# Computed maximum gap near the Fermi level and maximum atomic spin moment for a set of point defects in crystals that contain manganese

For each of the 12 point defects in crystals that contain manganese below, the maximum gap near the Fermi level and maximum atomic spin moment were calculated with PBE, using CP2K. All structures used here had previously been relaxed with PBEsol.

| crystal | crystal structure | defect | max. gap near the Fermi level (eV) | max. spin moment of an atom (μB) |
|---|---|---|---|---|
| MnCdSe2 | C2/m | Mn-on-Cd antisite, cell of 32 atoms | 0.40 | 4.61 |
| MnS | R-3m | S interstitial, cell of 29 atoms | 0.62 | 4.35 |
| MnCd4Te5 | I-4 | Te vacancy (next to 4 Cd), cell of 29 atoms | 0.88 | 4.65 |
| MnP2O6 | P-31m | O interstitial, cell of 28 atoms | 2.39 | 4.91 |
| Mn3O4 | I4_1/amd | Cd-doped, cell of 28 atoms | 0.47 | 4.49 |
| Lu2MnS4 | spinel | C interstitial, cell of 29 atoms | 0.61 | 4.67 |
| NaMnO2 | P-1 | Mn vacancy, cell of 23 atoms | 0.69 | 3.68 |
| MnZnTe2 | P-4m2 | Mn vacancy, cell of 31 atoms | 0.51 | 4.64 |
| MgMn2O4 | Fddd | Sn-doped, cell of 28 atoms | 0.27 | 4.63 |
| MnGeP2Se6 | – | Ge-on-P antisite, sheet, cell of 30 atoms | 0.50 | 4.37 |
| MnO | R-3m | Li interstitial, cell of 29 atoms | 0.79 | 4.60 |
| MnCdS2 | R3m | Mn vacancy, cell of 27 atoms | 0.49 | 4.49 |

Within this set, the maximum atomic spin moment and the maximum gap near the Fermi level vary largely independently of each other. The largest maximum gap near the Fermi level here belongs to the O interstitial in MnP2O6 (2.39 eV), and the smallest to Sn-doped MgMn2O4 (0.27 eV).